Computed formation energy and band gap of selected crystals that contain oxygen

The formation energy and band gap of 14 crystals that contain oxygen were obtained from PBEsol calculations performed with Quantum ESPRESSO and are collected in the table. The mean atomic mass is not a result of the calculations but follows directly from the chemical formula.

```
crystal                    formation energy (eV/atom)  band gap (eV)  mean atomic mass (u)
TiRuPb2O6 (P4/mmm)                              −1.70           0.00                    66
ZrHf3O8 (C222)                                  −3.57           4.30                    63
In3Cu5O4 (Pm)                                   −0.43           0.00                    61
TaNbAg2O6 (R32)                                 −1.96           1.38                    59
HfSn3O8 (C2/m)                                  −2.20           1.95                    55
Ba2ScSnO6 (Fm-3m)                               −2.60           0.00                    53
IrWMoO9 (P4mm)                                  −1.53           0.00                    51
Y2TaNbO8 (C222)                                 −3.20           2.22                    48
NbInO4 (P-4m2)                                  −2.20           2.01                    45
La2ScAlO6 (P4/mbm)                              −3.49           3.43                    45
SrTiO3 (cubic perovskite)                       −3.28           1.85                    37
Zr2SiGeO8 (Cmmm)                                −2.75           1.29                    34
HfSi3O8 (Immm)                                  −2.85           3.63                    33
LiCuO2 (P3m1)                                   −0.99           0.00                    26
```

The 3 crystals that contain hafnium have a mean band gap of 3.29 eV, while the mean for the others is 1.11 eV. Where the band gap is larger, the formation energy is mostly lower. A departure from this tendency is seen for TaNbAg2O6 and Ba2ScSnO6. Although the band gap of TaNbAg2O6 (1.38 eV) is larger than that of Ba2ScSnO6 (0.00 eV), its formation energy is higher, at −1.96 eV/atom against −2.60 eV/atom.